**Values of electron affinity and band gap calculated for single layers**

The table lists the electron affinity and band gap of 7 single layers, calculated with RPBE in Quantum ESPRESSO. Before these calculations, the geometries were relaxed with PBE.

```
crystal,electron affinity (eV),band gap (eV)
ZrHfSe2S2,5.138,0.605
Bi2Sb2Te2SeS3,4.790,0.488
Sc2Te2Se,4.782,0.422
Bi2Te2Se,4.471,0.934
Sb2Te2Se,4.248,0.690
Sb4Se3S3,4.180,1.016
Sb2S3,4.108,1.316
```

- Crystals with a larger band gap tend to have a smaller electron affinity.
- One departure from this trend concerns ZrHfSe2S2 and Sc2Te2Se. Although the band gap of ZrHfSe2S2 is larger (0.605 eV versus 0.422 eV), its electron affinity is larger (5.138 eV versus 4.782 eV).
- Of the crystals listed, 4 contain antimony. Their electron affinity averages 4.332 eV, that of the others 4.797 eV.